Values of density and Poisson's ratio across crystals of four elements

We report the calculated density and Poisson's ratio of 11 crystals of four elements. All values come from SevenNet-l3i5 runs in SevenNet 0.13.0.

| crystal | density (g/cm³) | Poisson's ratio |
|---|---|---|
| TiCoIrSi2 (Cmme) | 8.4 | 0.388 |
| AlCoNiRe (P4mm) | 11.1 | 0.376 |
| In2CdGeO6 (P-6m2) | 6.3 | 0.366 |
| MgZnCdO3 (P1) | 5.0 | 0.365 |
| AlGa3Ag4Se8 (C2) | 5.2 | 0.359 |
| YGaCu2O4 (Imm2) | 5.4 | 0.354 |
| ZnCd5Te3Se3 (Cm) | 5.4 | 0.351 |
| SiGeSnN4 (P2_1/m) | 4.9 | 0.345 |
| MnFe2Pd4Pt5 (Pmm2) | 14.5 | 0.332 |
| Hf3CrMo2N6 (P3m1) | 11.0 | 0.310 |
| Zr2HfTiN4 (Pmm2) | 8.3 | 0.283 |

The Poisson's ratio spans from 0.283 for Zr2HfTiN4 to 0.388 for TiCoIrSi2. No consistent trend connects the Poisson's ratio with the density here. The 3 crystals that contain nitrogen have a mean Poisson's ratio of 0.313, the others one of 0.361.